The substitution energy, distance to the site's neighbours and change in volume per atom of tantalum-doped crystals from calculation

The table below lists the substitution energy, distance to the site's neighbours and change in volume per atom of 18 tantalum-doped crystals, all calculated with r2SCAN in the unnamed code.

```
crystal    crystal structure                      defect  substitution energy (eV)  mean distance to neighbours (Å)  change in volume (%)
ZrTi3O8                   Pm  Ta-doped, cell of 24 atoms                      1.38                             1.93                  3.27
BiFeO3                   R3c  Ta-doped, cell of 30 atoms                     -3.10                             2.00                  3.01
ZnS                 wurtzite  Ta-doped, cell of 36 atoms                      3.43                             2.43                  1.52
V3Pt                   Pm-3n  Ta-doped, cell of 32 atoms                      0.20                             2.83                  1.18
VIr                   P4/mmm  Ta-doped, cell of 32 atoms                     -0.24                             2.76                  1.15
WMo2               CdI2 type  Ta-doped, cell of 27 atoms                     -0.54                             2.76                  0.39
Ti                       hcp  Ta-doped, cell of 36 atoms                      0.36                             2.91                  0.17
Hf5NbC6                P-3m1  Ta-doped, cell of 48 atoms                     -0.20                             2.26                 -0.06
NbP                   I4_1md  Ta-doped, cell of 36 atoms                      0.16                             2.54                 -0.08
Hf5N4                   R-3m  Ta-doped, cell of 36 atoms                      1.78                             2.27                 -0.51
Hf4Co7Ge6              Im-3m  Ta-doped, cell of 34 atoms                      1.42                             2.74                 -0.61
ZrTe                 WC type  Ta-doped, cell of 36 atoms                      2.49                             2.88                 -0.71
Zr2Ti3N5                R-3m  Ta-doped, cell of 40 atoms                      1.56                             2.20                 -0.72
HfTi3                 P4/mmm  Ta-doped, cell of 32 atoms                      0.06                             2.99                 -0.77
HfPtSi                  Pnma  Ta-doped, cell of 24 atoms                      1.25                             3.01                 -0.85
Zr5Ge3              P6_3/mcm  Ta-doped, cell of 32 atoms                      1.41                             3.22                 -0.90
Sc6InCd                P-6m2  Ta-doped, cell of 24 atoms                      0.95                             3.12                 -1.59
ThGa2                 P6/mmm  Ta-doped, cell of 24 atoms                      3.79                             3.13                 -3.50
```

- If you sort the table by distance to the site's neighbours, you will find that a larger distance to the site's neighbours generally means a smaller change in volume per atom.
- Ta-doped V3Pt and Ta-doped Zr2Ti3N5 are an example that does not fit. Although the distance to the site's neighbours of Ta-doped V3Pt is larger (2.83 Å, versus 2.20 Å for Ta-doped Zr2Ti3N5), its change in volume per atom is larger (1.18 %, versus -0.72 %).
- We see a further exception when Ta-doped VIr is compared with Ta-doped Hf5N4. Here Ta-doped VIr has the larger distance to the site's neighbours, 2.76 Å against 2.27 Å for Ta-doped Hf5N4. Its change in volume per atom, however, is larger: 1.15 % for Ta-doped VIr and -0.51 % for Ta-doped Hf5N4.
- The change in volume per atom is largest for Ta-doped ZrTi3O8 (3.27 %) and smallest for Ta-doped ThGa2 (-3.50 %).

All defects considered here are neutral, and their energies refer to atoms exchanged with the pure elements.